## Table: ionisation energy, energy above the bulk, minimum direct gap and electron affinity of single layers

We calculated ionisation energy, energy above the bulk, minimum direct gap and electron affinity for 18 single layers. The method was r2SCAN+D3(BJ)-ATM and the program was the unnamed code. The results are collected in the table below.

| crystal | ionisation energy (eV) | energy above the bulk (J/m²) | minimum direct gap (eV) | electron affinity (eV) |
|---|---|---|---|---|
| LuYCl6 | 8.69 | 0.13 | 5.64 | 3.054 |
| CaCdBr4 | 7.76 | 0.15 | 4.10 | 3.721 |
| Li3AlGa2S6 | 7.30 | 0.24 | 3.26 | 4.064 |
| ZrHfSn2S8 | 6.93 | 0.24 | 1.88 | 5.259 |
| GaTeCl | 6.84 | 0.21 | 2.90 | 4.114 |
| ZrHfS4 | 6.75 | 0.26 | 1.56 | 5.206 |
| GaS | 6.47 | 0.21 | 3.26 | 3.652 |
| InSe | 6.23 | 0.21 | 2.09 | 4.202 |
| BiSbS3 | 6.10 | 0.22 | 1.62 | 5.016 |
| NbBr2O | 5.96 | 0.20 | 1.35 | 4.816 |
| WS2 | 5.93 | 0.32 | 1.96 | 3.967 |
| ZrHf2Se6 | 5.93 | 0.27 | 1.65 | 4.998 |
| MoSeS | 5.81 | 0.30 | 1.68 | 4.131 |
| Sn2O3 | 5.62 | 0.29 | 2.44 | 3.205 |
| GeBiTe3 | 5.46 | 0.23 | 1.72 | 4.100 |
| WMoSe4 | 5.43 | 0.32 | 1.59 | 3.842 |
| GeSbTe3 | 5.07 | 0.25 | 1.41 | 4.086 |
| ZnH2O2 | 4.04 | 0.55 | 2.94 | 1.099 |

The energy above the bulk and the ionisation energy tend to move in opposite directions. A crystal with a higher energy above the bulk usually has a lower ionisation energy. The tendency does not hold everywhere. Take Li3AlGa2S6 and NbBr2O. The energy above the bulk of Li3AlGa2S6 is 0.24 J/m² and that of NbBr2O is 0.20 J/m², so Li3AlGa2S6 has the higher energy above the bulk. Even so, the ionisation energy of Li3AlGa2S6 is higher than that of NbBr2O, 7.30 eV compared with 5.96 eV. WS2 and GeSbTe3 also go against the tendency. With 0.32 J/m², the energy above the bulk of WS2 is higher than the 0.25 J/m² of GeSbTe3. Its ionisation energy, however, is higher, at 5.93 eV compared with 5.07 eV.